Crystals that contain cadmium: calculated band gap and bulk modulus

For 11 crystals that contain cadmium we calculated the band gap and bulk modulus with r2SCAN, using VASP. The results are collected in the table below.

<table>
<tr><th>crystal</th><th>structure</th><th>band gap (eV)</th><th>bulk modulus (GPa)</th></tr>
<tr><td>CdPd2</td><td>cubic Laves</td><td>0.000</td><td>136</td></tr>
<tr><td>MgCd</td><td>R-3m</td><td>0.000</td><td>47</td></tr>
<tr><td>NbCd3</td><td>Cu3Au type</td><td>0.000</td><td>106</td></tr>
<tr><td>MgCd</td><td>P4/mmm</td><td>0.000</td><td>49</td></tr>
<tr><td>CdO</td><td>P4_2/mnm</td><td>0.152</td><td>91</td></tr>
<tr><td>GaCdAsSe</td><td>R3m</td><td>0.580</td><td>61</td></tr>
<tr><td>Cd2SnO4</td><td>spinel</td><td>0.759</td><td>148</td></tr>
<tr><td>K4CdP2</td><td>R-3m</td><td>1.164</td><td>18</td></tr>
<tr><td>CdS</td><td>wurtzite</td><td>1.619</td><td>60</td></tr>
<tr><td>MgCd5SeS5</td><td>P31m</td><td>1.835</td><td>59</td></tr>
<tr><td>CdAs2O6</td><td>P-31m</td><td>2.992</td><td>154</td></tr>
</table>

The band gap and the bulk modulus of these crystals do not follow each other in any clear way.